Films with (10-11) faces: mean nearest-neighbour distance and minimum direct gap

The table lists mean nearest-neighbour distance and minimum direct gap for 16 films with (10-11) faces. All values were calculated with PBEsol in VASP 6.6.1.

```
crystal          crystal structure                    film  mean nearest-neighbour distance (Å)  minimum direct gap (eV)
BaCd2Sb2(10-11)              P-3m1                  11.0 Å                                 2.94                    0.729
SrCd2Sb2(10-11)                  –  7 Å, Sr at the surface                                 2.93                    0.797
SrZn2Sb2(10-11)              P-3m1                  13.8 Å                                 2.77                    0.435
SrCd2As2(10-11)              P-3m1                   3.4 Å                                 2.74                    0.773
CaZn2Sb2(10-11)              P-3m1                   6.8 Å                                 2.71                    0.765
La2O3(10-11)                 P-3m1                   8.9 Å                                 2.27                    1.362
LuInO3(10-11)                  R-3                   9.2 Å                                 2.10                    1.817
NaNbO3(10-11)                  R-3                  17.7 Å                                 1.97                    3.974
Ga2O3(10-11)                  R-3c                   6.2 Å                                 1.88                    2.791
TiO2(10-11)                 P3_121                   3.9 Å                                 1.87                    2.674
Ti2O3(10-11)                  R-3c                   4.2 Å                                 1.87                    0.280
AlGaO3(10-11)                  R-3                   8.1 Å                                 1.81                    2.799
Rb2CO3(10-11)             P6_3/mcm                   4.1 Å                                 1.80                    2.799
GaSiO3(10-11)                P-31m                  10.1 Å                                 1.77                    3.241
Al2O3(10-11)                  R-3c                   3.9 Å                                 1.73                    3.542
BeF2(10-11)                 P6_222                  10.0 Å                                 1.51                    6.145
```

- At the top for mean nearest-neighbour distance stands BaCd2Sb2(10-11), with 2.94 Å. At the bottom stands BeF2(10-11), with 1.51 Å.
- Where the minimum direct gap is larger, the mean nearest-neighbour distance is mostly smaller.
- SrCd2Sb2(10-11) and Ti2O3(10-11) go against this. SrCd2Sb2(10-11) has the larger minimum direct gap (0.797 eV against 0.280 eV) but the larger mean nearest-neighbour distance (2.93 Å against 1.87 Å).